# Films that contain aluminium: calculated electron affinity, ionisation energy and minimum direct gap

For 13 films that contain aluminium, the electron affinity, ionisation energy and minimum direct gap were calculated in GPAW at the PBE level and are listed below. Before these calculations, all structures were relaxed using LDA.

\begin{tabular}{lrrrrr}
\hline
crystal & crystal structure & film & electron affinity (eV) & ionisation energy (eV) & minimum direct gap (eV) \\
\hline
AlAs(10-10) & – & 14 Å, As at the surface & 3.70 & 5.2 & 1.71 \\
Al4As3P(10-10) & – & 14 Å, P at the surface & 3.76 & 5.3 & 1.79 \\
AlGaSbAs(11-20) & R3m & 4.1 Å & 3.67 & 5.2 & 1.58 \\
Al2Ga2In2As5N(11-20) & – & 8 Å, N at the surface & 3.95 & 5.0 & 1.02 \\
AlN(10-10) & wurtzite & 8.0 Å & 2.96 & 5.6 & 2.69 \\
Al4As3N(10-10) & – & 14 Å, N at the surface & 3.69 & 4.7 & 1.03 \\
AlGa2Sb3(11-20) & P3m1 & 4.3 Å & 3.74 & 4.9 & 1.33 \\
AlGaInAs3(11-20) & – & 8 Å, As at the surface & 3.86 & 5.0 & 1.46 \\
Al2Ga3P5(010) & Cm & 7.7 Å & 4.26 & 5.5 & 1.57 \\
AlInAsP(11-20) & R3m & 6.1 Å & 4.72 & 5.2 & 0.45 \\
Al2Ga2In2SbAs5(11-20) & – & 8 Å, Sb at the surface & 3.79 & 4.8 & 1.45 \\
AlGaO3(100) & C2/m & 17.3 Å & 3.30 & 6.7 & 3.43 \\
GaAl3As4(010) & Cm & 9.9 Å & 3.89 & 5.4 & 1.73 \\
\hline
\end{tabular}

Ionisation energy ranges from 4.7 eV for Al4As3N(10-10) up to 6.7 eV for AlGaO3(100). Ionisation energy and minimum direct gap tend to rise together here, with some exceptions.

Against the tendency, AlInAsP(11-20) shows a higher ionisation energy than Al2Ga2In2SbAs5(11-20) (5.2 eV vs. 4.8 eV), while its minimum direct gap is smaller (0.45 eV vs. 1.45 eV). Comparing Al2Ga3P5(010) with AlAs(10-10) gives another exception. The ionisation energy is higher for Al2Ga3P5(010) (5.5 eV, compared with 5.2 eV for AlAs(10-10)), yet the minimum direct gap of Al2Ga3P5(010) is smaller (1.57 eV, compared with 1.71 eV for AlAs(10-10)).